A table of ionisation energy and electron affinity for films with (11-20) faces that contain fluorine

Here are 10 films with (11-20) faces that contain fluorine, each with its ionisation energy and electron affinity as calculated with PBEsol in VASP.

```json
[
  {"crystal": "InF3(11-20)", "crystal structure": "R-3c", "film": "8.1 Å", "ionisation energy (eV)": 9.6, "electron affinity (eV)": 6.512},
  {"crystal": "KBrF6(11-20)", "crystal structure": "R-3", "film": "3.8 Å", "ionisation energy (eV)": 8.4, "electron affinity (eV)": 4.610},
  {"crystal": "Cs2SnF6(11-20)", "crystal structure": "P-3m1", "film": "6.3 Å", "ionisation energy (eV)": 7.7, "electron affinity (eV)": 2.223},
  {"crystal": "CaHgI2F2(11-20)", "crystal structure": "R-3m", "film": "3.9 Å", "ionisation energy (eV)": 6.5, "electron affinity (eV)": 3.767},
  {"crystal": "BaCaF4(11-20)", "crystal structure": "R-3m", "film": "8.3 Å", "ionisation energy (eV)": 6.5, "electron affinity (eV)": 0.830},
  {"crystal": "Li2BrF(11-20)", "crystal structure": "–", "film": "8 Å, F at the surface", "ionisation energy (eV)": 6.4, "electron affinity (eV)": 1.485},
  {"crystal": "LiAgF2(11-20)", "crystal structure": "P6_3/mmc", "film": "4.4 Å", "ionisation energy (eV)": 6.1, "electron affinity (eV)": 4.178},
  {"crystal": "K3Ca3C3S2O7F3(11-20)", "crystal structure": "–", "film": "8 Å, S at the surface", "ionisation energy (eV)": 5.5, "electron affinity (eV)": 2.087},
  {"crystal": "LaSeF(11-20)", "crystal structure": "P6_3/mmc", "film": "8.4 Å", "ionisation energy (eV)": 5.0, "electron affinity (eV)": 3.008},
  {"crystal": "ZnCdNF(11-20)", "crystal structure": "P3m1", "film": "5.1 Å", "ionisation energy (eV)": 4.9, "electron affinity (eV)": 4.803}
]
```

There is no obvious link between the electron affinity and the ionisation energy here. The range of ionisation energy runs from 4.9 eV for ZnCdNF(11-20) up to 9.6 eV for InF3(11-20).